Table of density of states near the Fermi level and maximum atomic spin moment for point defects in crystals that contain manganese

The unnamed code was used with r2SCAN+rVV10 to calculate the density of states near the Fermi level and maximum atomic spin moment of the 8 point defects in crystals that contain manganese tabulated below. All structures were relaxed with r2SCAN in an earlier step, and were not relaxed again for these calculations.

| crystal | crystal structure | defect | DOS within 0.4 eV of the Fermi level (states/eV per atom) | max. spin moment of an atom (μB) |
|---|---|---|---|---|
| MnNi4Pd2Pt | P4mm | Ir-doped, cell of 32 atoms | 0.907 | 3.8 |
| MnNi3 | Cu3Au type | Pt-doped, cell of 32 atoms | 0.663 | 3.6 |
| MnAl | P4/mmm | Cd-doped, cell of 32 atoms | 0.546 | 3.1 |
| Mn6ZnGeN2 | P4/mmm | Zn-on-Ge antisite, cell of 40 atoms | 0.493 | 3.3 |
| MnGaGe | P4/nmm | Zn-doped, cell of 24 atoms | 0.444 | 3.4 |
| Mn3Al10 | P6_3/mmc | close pair of Ga dopants, cell of 26 atoms | 0.403 | 2.2 |
| MnPt5P | P4/mmm | Au-doped, cell of 28 atoms | 0.359 | 4.3 |
| Mn3N2 | I4/mmm | Cu-doped, cell of 40 atoms | 0.297 | 3.5 |

There is no discernible trend connecting density of states near the Fermi level with maximum atomic spin moment in this set. Of the crystals listed, Cu-doped Mn3N2 has the lowest density of states near the Fermi level (0.297 states/eV per atom) and Ir-doped MnNi4Pd2Pt the highest (0.907 states/eV per atom).